The table lists the volume per atom, formation energy and minimum direct gap of 8 crystals that contain silicon, calculated with PBEsol in VASP 6.6.1.

```
crystal    structure  volume per atom (Å³)  formation energy (eV/atom)  minimum direct gap (eV)
HfSi2Ge3        P3m1                  23.4                        0.25                    0.326
ZnSiP2         I-42d                  18.7                       −0.31                    1.167
Si2PbN4       P2_1/m                  13.0                       −0.38                    0.983
ZnAu2SiS4     Pmn2_1                  20.1                       −0.36                    1.435
Sc2TiSiO7         Cm                  12.2                       −3.32                    4.173
Y2Si3N4O3    P-42_1m                  11.7                       −2.23                    3.382
HfSi4GeN8         Pm                  11.8                       −1.04                    2.847
Si3C3N8         R-3m                   6.8                        0.16                    0.483
```

At the upper end of the range of formation energy lies HfSi2Ge3 with 0.25 eV/atom. At the lower end lies Sc2TiSiO7 with −3.32 eV/atom. In general, a higher formation energy goes with a smaller minimum direct gap in this table, although the relation does not hold for every pair. An exception to this tendency is ZnSiP2: its formation energy is higher than that of Si2PbN4 (−0.31 eV/atom against −0.38 eV/atom), yet its minimum direct gap is larger (1.167 eV against 0.983 eV).

Whether each of these crystals can actually be made is not established by such calculations, and some are known only on paper.